Below you will find 16 point defects in crystals that contain nickel, each with its maximum atomic spin moment and density of states near the Fermi level as calculated in VASP 6.6.1 with PBEsol.

```
crystal      crystal structure                                                             defect  max. spin moment of an atom (μB)  DOS within 0.4 eV of the Fermi level (states/eV per atom)
CoNi3                     Cmmm                                Ni-on-Co antisite, cell of 32 atoms                             1.692                                                       1.35
Ni2Pt                    P-3m1                     25% Ag, −3% biaxial strain in the (0001) plane                             0.717                                                       1.18
CoNi                   WC type                                         Au-doped, cell of 36 atoms                             1.666                                                       1.15
Fe2Ni5Pt                  Cmmm                                                             25% Ru                             2.968                                                       1.10
NiMoSi            half-Heusler                                                           12.5% Ga                             0.925                                                       1.10
Fe3Ni13                  P-6m2                                         Co-doped, cell of 48 atoms                             2.796                                                       1.04
Mn2Ni3Pt3                 P4mm  Mn-on-Ni antisite (next to 4 Mn, 6 Ni and 2 Pt), cell of 32 atoms                             3.487                                                       0.97
FeNi3               Cu3Au type                                                           11.1% Mo                             2.905                                                       0.93
Fe2Ni3Pt3                 Pmm2                         Fe vacancy (site 1 of 2), cell of 31 atoms                             3.040                                                       0.92
FeNi                    P4/mmm                                         Mn-doped, cell of 32 atoms                             2.567                                                       0.87
Fe5Co2NiPt2             P4/mmm                                                             20% Ag                             2.786                                                       0.81
ZnFe2Ni3                P4/mmm                                                           8.33% Pt                             2.621                                                       0.71
NiS                  NiAs type                                                           5.56% Cr                             2.413                                                       0.70
FeNiB2                    Amm2                          B vacancy (site 1 of 2), cell of 23 atoms                             0.741                                                       0.48
SrNiO2                    Cmcm                                                             25% Fe                             2.603                                                       0.38
CoNi3Si8                 Pm-3m                                Co-on-Si antisite, cell of 24 atoms                             1.158                                                       0.36
```

The density of states near the Fermi level ranges from 0.36 states/eV per atom for the Co-on-Si antisite in CoNi3Si8 up to 1.35 states/eV per atom for the Ni-on-Co antisite in CoNi3. The density of states near the Fermi level does not follow the maximum atomic spin moment in any obvious way in this set.